**Calcium-doped crystals: calculated change in volume per atom and maximum gap near the Fermi level**

Listed below are change in volume per atom and maximum gap near the Fermi level for 12 calcium-doped crystals. None of the values is measured, since all come from PBEsol calculations in the unnamed code.

```
crystal,crystal structure,defect,change in volume (%),max. gap near the Fermi level (eV)
LiLa2FeO6,R-3,"Ca-doped, cell of 40 atoms",-0.556,0.597
MgSnAsP,I2_12_12_1,"Ca-doped, cell of 40 atoms",1.395,0.874
YScInN3,P3m1,"Ca-doped, cell of 36 atoms",-0.070,0.957
Na3AgO2,Ibam,"Ca-doped, cell of 24 atoms",2.913,1.044
GaP,zinc blende,"Ca-doped, cell of 32 atoms",2.963,1.419
BaTiO3,Amm2,"Ca-doped, cell of 40 atoms",-1.201,2.159
Mg2AlAgS4,I-42m,"Ca-doped, cell of 64 atoms",0.932,2.296
KSbO3,R-3,"Ca-doped, cell of 40 atoms",-1.113,2.603
SrSiO3,cubic perovskite,"Ca-doped, cell of 40 atoms",-0.800,3.081
ScNbO4,P2/c,"Ca-doped, cell of 24 atoms",3.122,3.575
ZrO2,Pca2_1,"Ca-doped, cell of 24 atoms",3.105,3.643
K4BrCl3,R-3m,"Ca-doped, +1% biaxial strain in the (0001) plane, cell of 32 atoms",0.647,4.238
```

Ca-doped K4BrCl3 shows the largest maximum gap near the Fermi level in the table, with 4.238 eV. Ca-doped LiLa2FeO6 lies at the other end, with 0.597 eV. No systematic trend links the change in volume per atom to the maximum gap near the Fermi level in this set.